We calculated the maximum gap near the Fermi level and defect formation energy of 11 point defects in crystals that contain germanium with PBE, using VASP 6.6.1, and collected the results in the table below.

```
crystal    crystal structure                                                                       defect  max. gap near the Fermi level (eV)  defect formation energy (eV)
Si3Ge3N8                R-3m                            Si-on-Ge antisite (4-fold site), cell of 28 atoms                               2.455                          -1.8
Si5Ge                   P2/m                                          Si-on-Ge antisite, cell of 24 atoms                               0.597                           0.1
Cd2GeSnO6                 R3                                          Sn-on-Ge antisite, cell of 40 atoms                               1.134                           0.1
SiGe                    C2/m                                             H interstitial, cell of 37 atoms                               0.215                           1.4
Ge3TeSeS                  Cm  S interstitial, −1.5% biaxial strain in the (11-20) plane, cell of 25 atoms                               0.291                           1.7
SiGe5N8                  I-4                                   N vacancy (next to 3 Ge), cell of 27 atoms                               0.592                           2.3
Si3GeO8                 Cmmm                                            Li interstitial, cell of 25 atoms                               3.418                           2.4
Si2Ge                     Pm                                   Si vacancy (site 6 of 8), cell of 23 atoms                               0.430                           2.5
Si2GeSnO8               Cmmm                                          Ge-on-Si antisite, cell of 24 atoms                               2.060                           2.8
SiGeN2O                   Cm         O vacancy, −1.5% biaxial strain in the (001) plane, cell of 34 atoms                               3.549                           3.9
Ge2SiN4                  R3m                                   Si vacancy (6-fold site), cell of 27 atoms                               1.006                           9.3
```

Looking at the defect formation energy, the Si vacancy in Ge2SiN4 comes out on top with 9.3 eV, and the Si-on-Ge antisite in Si3Ge3N8 comes last with -1.8 eV. In this table there is no clear relation between the maximum gap near the Fermi level and the defect formation energy. For the defects, we take the neutral charge state and measure energies against the pure elements as the source and sink of atoms.